Calculations with PBE in VASP were carried out for 8 crystals that contain rhenium, and the resulting degree of spin polarisation near the Fermi level, density of states near the Fermi level and maximum atomic spin moment are tabulated below. The calculations were based on structures previously relaxed with PBEsol. Values of the mean atomic mass derive from the formula rather than from the calculations.

| crystal | structure | degree of spin polarisation (%) | mean atomic mass (u) | DOS within 0.2 eV of the Fermi level (states/eV per atom) | max. spin moment of an atom (μB) |
|---|---|---|---|---|---|
| CsGaRe2O6 | P4/mmm | 14.4 | 67.10 | 0.57 | 0.10 |
| Mn2ReSnC | P4/mmm | 24.1 | 85.36 | 0.57 | 1.37 |
| Mn3In2Re3C2 | Pmmm | 3.5 | 97.71 | 0.77 | 2.73 |
| SrCaScReO6 | F-43m | 32.0 | 45.49 | 0.41 | 0.67 |
| Mn3In2Re3C2 | P-4m2 | 15.4 | 97.71 | 0.77 | 2.28 |
| CrReTe6 | P4/m | 13.7 | 125.48 | 0.83 | 1.89 |
| CrReSe6 | P4/m | 19.3 | 89.00 | 0.66 | 0.79 |
| Mn3In2Re3C2 | P4mm | 5.2 | 97.71 | 0.94 | 2.40 |

A degree of spin polarisation near the Fermi level of 32.0 % is calculated for SrCaScReO6, the highest value in the table. The lowest, 3.5 %, belongs to Mn3In2Re3C2 (Pmmm). A tendency is seen for the density of states near the Fermi level to be lower in crystals whose degree of spin polarisation near the Fermi level is higher. An exception is CrReTe6: its degree of spin polarisation near the Fermi level is higher than that of Mn3In2Re3C2 (Pmmm) (13.7 % against 3.5 %), yet its density of states near the Fermi level is higher (0.83 states/eV per atom against 0.77 states/eV per atom). The 3 crystals that contain indium have a mean degree of spin polarisation near the Fermi level of 8.0 %, the others one of 20.7 %.